## Calculated mean nearest-neighbour distance and in-plane Young's modulus of single layers

The table below lists the mean nearest-neighbour distance and in-plane Young's modulus of 6 single layers. All values were calculated with SevenNet-l3i5 in SevenNet 0.13.0.

| crystal | mean nearest-neighbour distance (Å) | in-plane Young's modulus (N/m) |
|---|---|---|
| Si | 2.26 | 76.1 |
| ZrHf2Se6 | 2.69 | 52.0 |
| HfTeSe | 2.75 | 45.4 |
| ZrTeSe | 2.78 | 42.9 |
| GeIBr | 2.92 | 25.3 |
| SrIBr | 3.17 | 12.8 |

Of the crystals in the table, Si had the highest in-plane Young's modulus, at 76.1 N/m, and SrIBr the lowest, at 12.8 N/m. Arranging the crystals by in-plane Young's modulus gave the same sequence as arranging them by mean nearest-neighbour distance, read backwards, with no crystal out of place.